The table below lists the distance to the site's neighbours and change in volume per atom of 8 point defects in crystals that contain zinc. All values were calculated with PBEsol in VASP 6.6.1.

| crystal | crystal structure | defect | mean distance to neighbours (Å) | change in volume (%) |
|---|---|---|---|---|
| V4Zn5 | I4/mmm | 10% In | 2.7314 | 2.95 |
| ZnCo2S4 | spinel | Ti-doped, cell of 28 atoms | 2.4072 | 1.71 |
| MgZnO2 | Pmn2_1 | 25% N, +1% biaxial strain in the (001) plane | 1.9900 | 1.21 |
| Zn4SeS3 | P-43m | Mg-doped, cell of 32 atoms | 2.4478 | 0.97 |
| MgZn2O3 | P6_3mc | Fe-doped, cell of 36 atoms | 1.9628 | 0.31 |
| MgZn2Cd3Te6 | P3m1 | Bi-doped, cell of 36 atoms | 2.8107 | 0.28 |
| Zn3AlGaO6 | R3m | Si-doped, cell of 44 atoms | 1.7372 | -0.82 |
| ZnCd3Se4 | P3m1 | 16.7% Al | 2.4981 | -1.13 |

Among these crystals, the change in volume per atom is largest for V4Zn5 with 10% In, where it reaches 2.95 %. It is smallest for ZnCd3Se4 with 16.7% Al, at -1.13 %. In this table, the change in volume per atom and the distance to the site's neighbours do not seem to be related in any clear way.